Here are 8 crystals that contain titanium, each with its formation energy, elastic constant C44, density and transverse speed of sound as calculated using MACE-MPA-0 in MACE 0.3.16.

```
crystal,formation energy (eV/atom),C44 (GPa),density (g/cm³),transverse speed of sound (km/s)
TiSi5N8 (R-3m),-0.9806,204,3.99,7.34
HfTiCrN3 (P3m1),-1.3427,123,9.07,3.57
ZrTi4N5 (I4/m),-1.7256,111,5.75,4.88
Ba2ZrTiO6 (P4/mmm),-3.2890,91,5.94,3.92
KLaTiRuO6 (P4/mmm),-2.5162,72,5.63,3.61
ZrTiMoN3 (I4mm),-1.2466,71,7.03,3.81
TiMnBiAs (P3m1),-0.2578,69,7.99,2.29
TiPbSeO2 (P4/mmm),-1.6822,23,7.28,2.63
```

No crystal in the table has a transverse speed of sound above that of TiSi5N8, which comes to 7.34 km/s, and none falls below that of TiMnBiAs, at 2.29 km/s. Where the transverse speed of sound is higher, the density is usually lower. The trend is not without exceptions. The transverse speed of sound of Ba2ZrTiO6 is higher than that of KLaTiRuO6, 3.92 km/s compared with 3.61 km/s, but the density of Ba2ZrTiO6 is higher: 5.94 g/cm³ against 5.63 g/cm³. HfTiCrN3 (3.57 km/s) and KLaTiRuO6 (3.61 km/s) are a near match in transverse speed of sound. In density, however, they stand well apart, at 9.07 g/cm³ and 5.63 g/cm³. If the table is split in two, the 4 crystals that contain nitrogen average 4.90 km/s in transverse speed of sound, while the remaining ones average 3.11 km/s.

Calculations of this kind cannot tell us whether all of these crystals can actually be made, and some of them exist only on paper.